# Minimum direct gap and mean nearest-neighbour distance of crystals that contain caesium

Listed here are 10 crystals that contain caesium with their minimum direct gap and mean nearest-neighbour distance, all calculated at the r2SCAN level using VASP.

```
crystal                    minimum direct gap (eV)  mean nearest-neighbour distance (Å)
Cs3AuSe (P6_3/mmc)                             2.1                               3.5397
Cs4PbTeC (R3m)                                 1.2                               3.2462
CsSnIBr2 (P4/mmm)                              0.5                               3.2064
CsNaPdI2Br4 (I-4m2)                            0.8                               2.8360
CsBaH3 (cubic perovskite)                      2.6                               2.8067
Cs2LiScCl6 (R-3m)                              4.3                               2.7336
CsBr2F (P4/mmm)                                2.2                               2.5591
Cs2TiF6 (P-3m1)                                5.5                               2.1635
Cs2TaNbO6 (Pmm2)                               3.1                               2.1136
CsCdAs3O6 (R3)                                 3.2                               1.8994
```

In most cases a crystal with a larger mean nearest-neighbour distance has a smaller minimum direct gap. Compare Cs3AuSe and CsSnIBr2: 3.5397 Å against 3.2064 Å for the mean nearest-neighbour distance, but 2.1 eV against 0.5 eV for the minimum direct gap, so the minimum direct gap of Cs3AuSe is larger despite its larger mean nearest-neighbour distance. Likewise, Cs2LiScCl6 has a larger mean nearest-neighbour distance than Cs2TaNbO6 (2.7336 Å and 2.1136 Å respectively), although the minimum direct gap of Cs2LiScCl6, 4.3 eV, is larger than that of Cs2TaNbO6, 3.1 eV. Cs3AuSe has the largest mean nearest-neighbour distance in the table (3.5397 Å), and CsCdAs3O6 the smallest mean nearest-neighbour distance (1.8994 Å).

These calculations say nothing about whether every crystal here can be made, and some are known only on paper.